## Calculated volume per atom and density of states near the Fermi level of crystals that contain nickel

For 12 crystals that contain nickel, the volume per atom and density of states near the Fermi level listed here come from calculations with PBEsol, carried out in VASP.

| crystal | structure | volume per atom (Å³) | DOS within 0.2 eV of the Fermi level (states/eV per atom) |
|---|---|---|---|
| CoNi2Pd | F-43m | 11.72 | 1.39 |
| Al4CoNi2Ru | Pmmm | 12.03 | 0.37 |
| Al5Ni4 | I4/mmm | 12.43 | 0.39 |
| Co2NiMo3 | Cmmm | 12.57 | 0.78 |
| ZnNiCuAu | F-43m | 13.06 | 0.44 |
| Al2Ni | Immm | 13.14 | 0.27 |
| Ni3RuSiGe3 | Pm | 13.17 | 0.27 |
| CoNiMoSi6 | I4mm | 13.61 | 0.32 |
| NiPd3 | P6_3/mmc | 13.68 | 1.89 |
| InNiAg | P6_3/mmc | 16.09 | 0.50 |
| NiAu2Sn | P4/mmm | 16.40 | 0.64 |
| Zr2NiPt | Amm2 | 17.57 | 0.61 |

CoNi2Pd has the smallest volume per atom in the table (11.72 Å³), and Zr2NiPt the largest (17.57 Å³). No consistent relation between the density of states near the Fermi level and the volume per atom emerges from these values. Taken as a group, the 4 crystals that contain cobalt reach an average volume per atom of 12.48 Å³, whereas the rest average 14.44 Å³.